## Crystals that contain arsenic: maximum zone-centre phonon frequency without LO shift and elastic constant C13

The table lists the maximum zone-centre phonon frequency without LO shift and elastic constant C13 of 10 crystals that contain arsenic. All values were calculated with PBEsol in VASP.

| crystal | structure | max. phonon at Γ, no LO shift (cm⁻¹) | C13 (GPa) |
|---|---|---|---|
| Sr2NiCuAs2 | P-6m2 | 232.8 | 35 |
| In2AgAsSe2 | I-4m2 | 216.2 | 47 |
| In4AsP3 | P3m1 | 325.3 | 35 |
| Al4Sb3As | R3m | 353.0 | 31 |
| Al2InAs2N | I-4m2 | 433.4 | 66 |
| Al2GaAs2N | I-4m2 | 461.1 | 71 |
| BSi2As | I-42d | 742.8 | 70 |
| CdSiAs2 | I-42d | 380.9 | 54 |
| BaCd2As2 | P-3m1 | 165.6 | 30 |
| Nb2V2Si4As3P | I4mm | 523.6 | 82 |

- The elastic constant C13 tends to follow the maximum zone-centre phonon frequency without LO shift. When the maximum zone-centre phonon frequency without LO shift is higher, the elastic constant C13 is mostly higher.
- Al4Sb3As and In2AgAsSe2 break the pattern. The maximum zone-centre phonon frequency without LO shift is 353.0 cm⁻¹ for Al4Sb3As and 216.2 cm⁻¹ for In2AgAsSe2. The elastic constant C13 is 31 GPa for Al4Sb3As and 47 GPa for In2AgAsSe2, so that of Al4Sb3As is lower.
- A mean maximum zone-centre phonon frequency without LO shift of 549.1 cm⁻¹ holds for the 3 crystals that contain silicon. The other crystals have a mean maximum zone-centre phonon frequency without LO shift of 312.5 cm⁻¹.
- Of all crystals here, BSi2As has the highest maximum zone-centre phonon frequency without LO shift, with 742.8 cm⁻¹. At the other end is BaCd2As2, with 165.6 cm⁻¹.